# Distance to the site's neighbours and change in volume per atom across bismuth-doped crystals

The table below lists the distance to the site's neighbours and change in volume per atom of 13 bismuth-doped crystals. All values were calculated with MACE-MPA-0+D3(BJ) in MACE.

```
crystal     crystal structure                                                               defect  mean distance to neighbours (Å)  change in volume (%)
WMoSe3S                  P3m1                                           Bi-doped, cell of 24 atoms                           2.7346                  3.69
Si3Sn2C5                  R3m                                           Bi-doped, cell of 30 atoms                           2.3153                  4.47
Al2AsP                    R3m                                           Bi-doped, cell of 52 atoms                           2.6797                  1.02
WTeS                    P-6m2                                           Bi-doped, cell of 24 atoms                           2.8668                  0.18
Ta2VO6               P4_2/mnm                                           Bi-doped, cell of 36 atoms                           2.2947                  3.60
GeSn3O8                  Pmmm                                           Bi-doped, cell of 24 atoms                           2.1897                  3.35
CdSnP2                  I-42d                                           Bi-doped, cell of 32 atoms                           2.6831                  1.03
Cd4Hg2SeS5               P3m1                                           Bi-doped, cell of 36 atoms                           2.8072                  1.00
Ca3SnO                  Pm-3m                                           Bi-doped, cell of 40 atoms                           3.4597                  0.18
MgZnCl4                  C2/m  Bi-doped, +1.6% biaxial strain in the (100) plane, cell of 36 atoms                           2.7075                  2.58
SiSe2                    Ibam                                           Bi-doped, cell of 48 atoms                           2.7857                  2.55
Mo4SeS7                    Pm                                           Bi-doped, cell of 24 atoms                           2.6374                  3.02
Mg2SeS                   P3m1                                           Bi-doped, cell of 32 atoms                           2.7267                  3.13
```

A larger distance to the site's neighbours usually goes together with a smaller change in volume per atom in this table. The tendency does not hold for Bi-doped WMoSe3S and Bi-doped Al2AsP: Bi-doped WMoSe3S has the larger distance to the site's neighbours, 2.7346 Å against 2.6797 Å, but a larger change in volume per atom, 3.69 % against 1.02 %. Bi-doped Si3Sn2C5 and Bi-doped GeSn3O8 likewise do not follow the tendency. With 2.3153 Å, Bi-doped Si3Sn2C5 has a larger distance to the site's neighbours than Bi-doped GeSn3O8, which reaches 2.1897 Å. The change in volume per atom of Bi-doped Si3Sn2C5 is nonetheless larger, at 4.47 % against 3.35 %.